The table below gives the shear modulus and Debye temperature of 13 crystals that contain magnesium. All values were calculated with MACE-MPA-0 in MACE 0.3.16.

| crystal | structure | shear modulus (GPa) | elastic Debye temperature (K) |
|---|---|---|---|
| Mg2Zn2SeS3 | P3m1 | 24.0 | 320.3 |
| MgZn4CuO6 | P3m1 | 34.3 | 382.7 |
| MgAl4CdS8 | F-43m | 33.0 | 407.8 |
| Mg3Cd5O8 | Pm | 27.1 | 308.5 |
| MgZn5O6 | Cm | 40.9 | 414.3 |
| Mg2CdSe2S | Imm2 | 16.5 | 238.6 |
| Li2MgHg | P4/mmm | 13.9 | 202.8 |
| MgZnAlCuTe4 | I-4 | 17.9 | 207.9 |
| Mg2InAgS4 | I-42m | 15.6 | 247.2 |
| Mg2PCl | R3m | 8.6 | 244.2 |
| Mg2SiGeO6 | R3 | 105.6 | 775.0 |
| Mg3Zn4CdTe8 | Pm | 16.0 | 193.1 |
| MgZnCdO3 | Imm2 | 31.2 | 348.6 |

The highest shear modulus in the table belongs to Mg2SiGeO6, at 105.6 GPa. The lowest belongs to Mg2PCl, at 8.6 GPa. In most cases, the crystals with a higher shear modulus are also those with a higher Debye temperature. The tendency does not hold for MgZnAlCuTe4 and Mg2InAgS4. With 17.9 GPa against 15.6 GPa, MgZnAlCuTe4 has the higher shear modulus, but with 207.9 K against 247.2 K, its Debye temperature is lower. The mean shear modulus is 47.8 GPa for the 5 crystals that contain oxygen and 18.2 GPa for all others.